**Volume per atom, band gap and density of crystals that contain arsenic**

The table lists volume per atom, band gap and density for 10 crystals that contain arsenic, calculated at the rSCAN level with GPAW. The column of mean atomic mass follows directly from each formula.

```
crystal            volume per atom (Å³)  band gap (eV)  mean atomic mass (u)  density (g/cm³)
B3AsP2 (P3m1)                     12.30            1.3                  28.2             3.81
Al3AsP2 (P3m1)                    21.26            1.7                  36.3             2.84
Ga3AsP2 (P3m1)                    21.30            1.6                  57.7             4.50
GaAlAs2 (P3m1)                    22.91            1.2                  61.6             4.47
GaAs (wurtzite)                   22.91            0.9                  72.3             5.24
In3AsP2 (P3m1)                    26.53            0.6                  80.2             5.02
AlSbAs2 (P3m1)                    29.25            0.0                  74.6             4.24
GaIn2Sb2As (P3m1)                 30.80            0.0                 103.0             5.55
In4Sb2AsP (P3m1)                  30.95            0.0                 101.1             5.42
Ca3SbAs (Pm-3m)                   32.86            0.9                  63.4             3.20
```

Mean atomic mass and density tend to increase together across the table. An exception is AlSbAs2: its mean atomic mass is higher than that of Ga3AsP2 (74.6 u against 57.7 u), yet its density is lower (4.24 g/cm³ against 4.50 g/cm³). Although its atoms are heavier, AlSbAs2 is the less dense of the two. Its volume per atom is 29.25 Å³, against 21.30 Å³ for Ga3AsP2. The density is not monotonic down the group (B3AsP2 3.81 g/cm³, Al3AsP2 2.84 g/cm³, Ga3AsP2 4.50 g/cm³, In3AsP2 5.02 g/cm³). Crystals that contain indium (3 in total) average 5.33 g/cm³ in density, the others 4.04 g/cm³.